# Computed substitution energy, maximum atomic spin moment and change in volume per atom across copper-doped crystals

For 12 copper-doped crystals, we calculated the substitution energy, maximum atomic spin moment and change in volume per atom with r2SCAN as implemented in VASP 6.6.1.

| crystal | crystal structure | defect | substitution energy (eV) | max. spin moment of an atom (μB) | change in volume (%) |
|---|---|---|---|---|---|
| SiS2 | I-42d | Cu-doped, cell of 24 atoms | 4.161 | 0.2 | -0.23 |
| CaH2 | Pnma | Cu-doped, cell of 24 atoms | 3.391 | 0.3 | -0.69 |
| Ca2Br3Cl | Pm | Cu-doped, cell of 24 atoms | 6.357 | 0.5 | -3.64 |
| MgZn2O3 | P3m1 | Cu-doped, cell of 24 atoms | 2.617 | 0.6 | -0.19 |
| ZnCdSiGeO6 | R3 | Cu-doped, cell of 40 atoms | 1.842 | 0.7 | -1.95 |
| ZnGeO3 | R-3 | Cu-doped, cell of 40 atoms | 2.496 | 0.7 | -0.12 |
| MgZn3O4 | P3m1 | Cu-doped, cell of 32 atoms | 5.104 | 0.7 | -0.08 |
| Cd2HgF6 | P-3m1 | Cu-doped, cell of 36 atoms | 2.705 | 0.8 | -0.51 |
| Al2O3 | R-3c | Cu-doped, cell of 40 atoms | 7.267 | 1.0 | 0.77 |
| CaCo2As2 | I4/mmm | Cu-doped, cell of 25 atoms | 0.436 | 1.1 | 0.90 |
| Cr2CoO4 | spinel | Cu-doped, cell of 28 atoms | 1.396 | 2.8 | -0.14 |
| MnB2 | P6/mmm | Cu-doped, cell of 24 atoms | 2.611 | 3.2 | 1.36 |

On the whole, the maximum atomic spin moment and the change in volume per atom rise together, with a larger maximum atomic spin moment mostly matching a larger change in volume per atom. The tendency does not hold for Cu-doped ZnCdSiGeO6 and Cu-doped SiS2. Although Cu-doped ZnCdSiGeO6 has a larger maximum atomic spin moment, 0.7 μB compared with 0.2 μB, its change in volume per atom of -1.95 % is smaller than the -0.23 % of Cu-doped SiS2.

Cu-doped Cd2HgF6 and Cu-doped MgZn2O3 likewise run against the tendency. With 0.8 μB, Cu-doped Cd2HgF6 has a larger maximum atomic spin moment than Cu-doped MgZn2O3, which has 0.6 μB. Nevertheless, the change in volume per atom of Cu-doped Cd2HgF6 is smaller: -0.51 % versus -0.19 %. The largest maximum atomic spin moment in the table belongs to Cu-doped MnB2, at 3.2 μB, and the smallest maximum atomic spin moment to Cu-doped SiS2, at 0.2 μB. Only neutral defects are treated. The energies assume that atoms are exchanged with the pure elements.